# Calculated density and maximum zone-centre phonon frequency without LO shift of crystals that contain cobalt

For 12 crystals that contain cobalt, the density and maximum zone-centre phonon frequency without LO shift were obtained from PET-OMat-S calculations carried out with UPET, and the results are collected in the following table.

| crystal | density (g/cm³) | max. phonon at Γ, no LO shift (cm⁻¹) |
|---|---|---|
| K2InCoF6 (Fm-3m) | 3.7 | 413 |
| MnCoF4 (Cmmm) | 4.1 | 470 |
| TiVCoSi2 (I-4m2) | 5.0 | 572 |
| Al5CoAg2 (P-3m1) | 5.4 | 333 |
| Al3Co4Ge (Pmmm) | 6.9 | 369 |
| Al5Co2Ru3 (Cmmm) | 7.2 | 378 |
| CeFeCoGe2 (I-4m2) | 8.0 | 301 |
| MnFe2Co (Cmmm) | 8.3 | 295 |
| Fe2CoNi (I-4m2) | 8.4 | 296 |
| HfCo2Si (P4/mmm) | 10.4 | 336 |
| Co2NiPt (C2/m) | 12.6 | 261 |
| CoCuPdPt (Pmmm) | 12.9 | 220 |

As a rule, those crystals whose maximum zone-centre phonon frequency without LO shift is higher have a density that is lower. Not every crystal fits. TiVCoSi2 has a higher maximum zone-centre phonon frequency without LO shift than K2InCoF6 (572 cm⁻¹ against 413 cm⁻¹), but a higher density (5.0 g/cm³ against 3.7 g/cm³). With maximum zone-centre phonon frequencies without LO shift of 333 cm⁻¹ and 336 cm⁻¹, Al5CoAg2 and HfCo2Si are almost alike in this respect, whereas their densities, 5.4 g/cm³ and 10.4 g/cm³, are clearly apart.